Below are band gap and Young's modulus of 12 crystals of four elements. None of the values is measured. They were computed in the unnamed plane-wave code with r2SCAN. Mean atomic mass comes from the chemical formula, not from the calculations. Whether each crystal can be made is not shown here. Some are purely hypothetical.

\begin{tabular}{lrrrr}
\hline
crystal & structure & band gap (eV) & mean atomic mass (u) & Young's modulus (GPa) \\
\hline
Al2Ga2AsP3 & Fmm2 & 1.7 & 45.2 & 130 \\
LiLuRhSb & F-43m & 0.8 & 101.6 & 146 \\
K2GeSnSb2 & P3m1 & 0.3 & 85.5 & 40 \\
Si6Ge2Sn3C & P3 & 0.2 & 56.8 & 138 \\
La4Pt4Bi3Sb & P-43m & 0.0 & 173.7 & 89 \\
Ti2Co3PtIr2 & C2/m & 0.0 & 106.5 & 398 \\
Cu2SiSnP4 & I-4 & 0.0 & 49.7 & 67 \\
LiCoIrSi & P3m1 & 0.0 & 71.5 & 325 \\
Mn2CdReGe2 & Cccm & 0.0 & 92.3 & 144 \\
In2CuAsSe2 & I-4m2 & 0.0 & 87.7 & 65 \\
HfTiCN & P3m1 & 0.0 & 63.1 & 371 \\
CaSn3SeS3 & P4/mmm & 0.0 & 71.4 & 81 \\
\hline
\end{tabular}

The Young's modulus spans from 40 GPa for K2GeSnSb2 to 398 GPa for Ti2Co3PtIr2. The Young's modulus and the mean atomic mass show no clear relation in this table.